We start from a table of 9 films that contain copper. For each one it gives the density of states near the Fermi level and work function, as calculated with MS2 in GPAW 26.7.0. These calculations start from structures that had already been relaxed with PBEsol.

| crystal | crystal structure | film | DOS within 0.2 eV of the Fermi level (states/eV per atom) | work function (eV) |
|---|---|---|---|---|
| ZrCu2P2(0001) | P-3m1 | 18.3 Å | 0.15 | 4.56 |
| ZnCu(110) | CsCl type | 12.3 Å | 0.29 | 4.75 |
| Al4Cu3Pt2(110) | – | 12 Å, Pt at the surface | 0.31 | 4.82 |
| Cu2Au(110) | – | 8 Å, Au at the surface | 0.33 | 5.02 |
| CuSn4(110) | Ccce | 8.3 Å | 0.39 | 4.14 |
| Al2Cu(110) | Pmmm | 4.3 Å | 0.49 | 4.40 |
| CuAgPdSn(100) | Pmn2_1 | 6.8 Å | 0.51 | 4.66 |
| LaCu2(10-11) | P6/mmm | 13.2 Å | 0.74 | 3.21 |
| Zr2Cu(110) | I4/mmm | 4.5 Å | 1.51 | 3.96 |

The density of states near the Fermi level ranges from 0.15 states/eV per atom for ZrCu2P2(0001) up to 1.51 states/eV per atom for Zr2Cu(110). On the whole, the work function decreases as the density of states near the Fermi level increases. A case that runs against it is Cu2Au(110), whose density of states near the Fermi level of 0.33 states/eV per atom exceeds the 0.15 states/eV per atom of ZrCu2P2(0001), while its work function of 5.02 eV is larger than the value for ZrCu2P2(0001), 4.56 eV.